### Lattice parameter c, density and volume per atom of crystals of space group P-42_1c

The following table gives lattice parameter c, density and volume per atom for 8 crystals of space group P-42_1c, as calculated by MACE 0.3.16 at the MACE-MPA-0 level.

```
crystal	c (Å)	density (g/cm³)	volume per atom (Å³)
Na3SbS4	7.40	2.73	24.23
Na3AsS4	7.19	2.49	22.66
Na3PS4	7.17	2.15	22.06
Y2O3	6.03	4.06	18.48
In2O3	5.81	5.72	16.11
Pd4Se	5.66	10.44	16.05
Sc2O3	5.56	3.11	14.70
Pd4S	5.56	10.13	15.01
```

A higher density mostly goes with a smaller lattice parameter c. Na3SbS4 and Na3PS4 do not follow this tendency. The density of Na3SbS4 is higher (2.73 g/cm³ vs. 2.15 g/cm³), yet its lattice parameter c is larger than that of Na3PS4 (7.40 Å vs. 7.17 Å). Among the crystals listed, density is highest for Pd4Se and lowest for Na3PS4, with 10.44 g/cm³ and 2.15 g/cm³ respectively. In the series Na3PS4 2.15 g/cm³, Na3AsS4 2.49 g/cm³, Na3SbS4 2.73 g/cm³, one element is replaced by the next heavier member of its group, and density rises at each step.